## Crystals that contain aluminium, calculated band gaps

Listed below are 19 crystals that contain aluminium with their band gaps, as computed with HSE06@PBE in GPAW. Structural relaxation preceded these calculations and was performed with PBEsol. The column of mean atomic mass depends only on the formula of each crystal, not on the calculations.

```
crystal         structure  band gap (eV)  mean atomic mass (u)
K2Al2Sb2O7          P-3m1            4.5                    38
Al2Ga2In2SbAs5         C2            1.0                    77
Al2GaBAs4              Cm            0.9                    54
Al2BN3              I-4m2            4.3                    18
AlGa3Sb4            P-43m            0.9                    90
AlInTeC               R3m            1.1                    70
YAlB2N4              P3m1            2.0                    24
LaLuAl2O6          P4/nbm            5.3                    46
Al2InP3             I-4m2            2.3                    44
Al2In2AsP3             Pm            1.7                    56
AlGa2Sb2As           P3m1            0.8                    81
Al7GaN8              P3m1            4.9                    23
Al7InN8              Cmmm            5.1                    26
AlF3            ReO3 type           10.0                    21
Al4SbAsP2              Pm            1.2                    46
YAlO3            P6_3/mmc            5.4                    33
Al2O3                C2/m            6.5                    20
Al3InN4            P6_3mc            3.9                    31
Al2InAs2P            P3m1            1.6                    58
```

The band gap tends to fall as the mean atomic mass rises across the table. Contrary to this tendency, the band gap of LaLuAl2O6 (5.3 eV) is larger than that of YAlB2N4 (2.0 eV), even though the mean atomic mass of LaLuAl2O6 (46 u) is higher than that of YAlB2N4 (24 u). The 6 crystals that contain arsenic have a mean band gap of 1.2 eV, the others a mean of 4.3 eV. The band gap is largest for AlF3, at 10.0 eV, and smallest for AlGa2Sb2As, at 0.8 eV.